**Calculated densities of states near the Fermi level of crystals of two elements**

The table lists the densities of states near the Fermi level of 13 crystals of two elements, calculated with AM05 in VASP 6.6.1. Structural relaxation was performed with PBE before the property calculations. Unlike the other columns, the mean atomic mass follows from the chemical formula rather than from calculation.

| crystal | structure | DOS within 0.2 eV of the Fermi level (states/eV per atom) | mean atomic mass (u) |
|---|---|---|---|
| ZrTa2 | cubic Laves | 2.114 | 151.04 |
| ZrV2 | cubic Laves | 2.099 | 64.37 |
| PdPt | I4_1/amd | 2.021 | 150.75 |
| ZrMn2 | cubic Laves | 1.137 | 67.03 |
| ScRu | CsCl type | 0.996 | 73.01 |
| Ni3N | P6_322 | 0.598 | 47.52 |
| In3Sb | Pmm2 | 0.501 | 116.55 |
| GaSb | I-4m2 | 0.403 | 95.74 |
| MoN | P6_3/mmc | 0.400 | 54.98 |
| TaSi2 | P6_222 | 0.344 | 79.04 |
| Cu5Pd | C2/m | 0.306 | 70.69 |
| PdSi | Pnma | 0.287 | 67.25 |
| GePb | zinc blende | 0.191 | 139.91 |

Density of states near the Fermi level and mean atomic mass show no systematic correlation here. The density of states near the Fermi level ranges from 0.191 states/eV per atom for GePb to 2.114 states/eV per atom for ZrTa2.